On the formation energy and volume per atom of crystals that contain lanthanum

For 17 crystals that contain lanthanum, the formation energy and volume per atom were calculated with PBEsol using VASP, and the results are gathered in the following table.

| crystal | structure | formation energy (eV/atom) | volume per atom (Å³) |
|---|---|---|---|
| LaTiAl2O6 | Imm2 | −3.0951 | 10.106 |
| La2ZnSiO6 | P4/mmm | −2.8623 | 11.152 |
| La2AlRuO6 | Fm-3m | −2.7775 | 11.355 |
| BaLaFe2O6 | Fm-3m | −2.2746 | 11.461 |
| LaTi2AgO6 | P4/mmm | −2.8353 | 11.564 |
| LaY2Al3O9 | Cm | −3.1948 | 12.002 |
| La4GaAgO8 | C2/m | −2.7376 | 14.584 |
| La2ScTiO6 | Pm | −3.3828 | 15.264 |
| LaBiO3 | P-3m1 | −2.3808 | 15.554 |
| LaFe2Ge2 | I4/mmm | −0.5180 | 16.668 |
| LaRu2Si2 | I4/mmm | −0.8955 | 17.364 |
| ThLaPt4Si4 | Cmmm | −1.0775 | 17.730 |
| LiLaGeP2 | Pmmm | −0.7810 | 18.803 |
| NaLaZn3CdP4 | Pm | −0.5477 | 19.832 |
| LaCrSi | P4/nmm | −0.3460 | 20.548 |
| La9Pd5Pt | P1 | −0.6626 | 26.726 |
| La6AlPb | P4/mmm | −0.3069 | 30.125 |

Looking across the table, the formation energy is mostly higher where the volume per atom is larger, even if this does not hold for every pair of crystals. An exception can be seen in La2ScTiO6 compared with La2AlRuO6, since La2ScTiO6 has a larger volume per atom (15.264 Å³ as opposed to 11.355 Å³) but a lower formation energy (−3.3828 eV/atom as opposed to −2.7775 eV/atom). Another case runs against the trend. Although the volume per atom of LiLaGeP2 is larger than that of LaFe2Ge2 (18.803 Å³ versus 16.668 Å³), the formation energy of LiLaGeP2 is lower, at −0.7810 eV/atom compared with −0.5180 eV/atom. Averaging the formation energy separately gives −2.8379 eV/atom for the 9 crystals that contain oxygen and −0.6419 eV/atom for the rest of the table.

Calculations like these leave open whether all of the crystals can be produced, and a number of them have so far existed only on paper.